Formation energy and band gap of crystals that contain oxygen

The rows hold 14 crystals that contain oxygen. Their formation energy and band gap are calculated values, obtained with PBE in Quantum ESPRESSO. Mean atomic mass comes from the formula alone, not from the calculations.

```
crystal       structure  formation energy (eV/atom)  mean atomic mass (u)  band gap (eV)
SrMoO4           I4_1/a                      -2.592                 41.26          3.709
ZrHf2O6            Immm                      -3.430                 60.47          3.558
HfAl2PbO6        P4/mmm                      -2.462                 53.56          2.281
Y4NbBi2SbO14       C2/m                      -2.550                 55.10          2.151
LaScGa2O6        P4/mmm                      -2.283                 41.93          1.846
Bi2Sb2PClO4          Cm                      -0.876                 79.19          1.136
ZnIn2O4             R3m                      -1.458                 51.29          0.525
TaNb3CO3            R3m                      -1.230                 64.96          0.000
AlGaIn2O4         P-3m1                      -1.742                 48.79          0.000
LaFePO           P4/nmm                      -1.952                 60.43          0.000
HfV2IrO8           C2/m                      -2.198                 50.05          0.000
BaRu2PbO6        P4/mmm                      -1.324                 64.27          0.000
SrCuO2             Cmcm                      -1.718                 45.79          0.000
CaRuSO2          P4/mmm                      -1.289                 41.04          0.000
```

Crystals with a larger band gap tend to have a lower formation energy. Compare Bi2Sb2PClO4 with AlGaIn2O4. The band gap is 1.136 eV for Bi2Sb2PClO4 and 0.000 eV for AlGaIn2O4. The formation energy is -0.876 eV/atom and -1.742 eV/atom. So Bi2Sb2PClO4 has the larger band gap and yet the higher formation energy. The 3 crystals that contain hafnium have a mean formation energy of -2.697 eV/atom. The others average -1.729 eV/atom. The formation energy ranges from -3.430 eV/atom for ZrHf2O6 to -0.876 eV/atom for Bi2Sb2PClO4.